# Calculated isotopically pure lattice thermal conductivity at 300 K and minimum optical phonon frequency of crystals that contain copper

We begin with a table of 6 crystals that contain copper and their isotopically pure lattice thermal conductivity at 300 K and minimum optical phonon frequency. The values come from calculations with PBEsol, carried out in the unnamed code.

| crystal | lattice thermal conductivity at 300 K, single isotopes (W/(m K)) | min. optical phonon at Γ (cm⁻¹) |
|---|---|---|
| Cu3SbS4 (I-42m) | 7.4 | 75.5 |
| AlCuSeS (I2_12_12_1) | 6.1 | 62.8 |
| CuInS2 (I-42d) | 11.6 | 72.4 |
| CuGeAsS (R3m) | 18.1 | 61.7 |
| CuBSe2 (I-42d) | 8.9 | 74.8 |
| Cu2ZnSnS4 (I-4) | 12.7 | 77.0 |

Knowing the isotopically pure lattice thermal conductivity at 300 K of a crystal here tells us little about its minimum optical phonon frequency. The minimum optical phonon frequency of Cu2ZnSnS4, 77.0 cm⁻¹, is the highest in the table, while that of CuGeAsS, 61.7 cm⁻¹, is the lowest.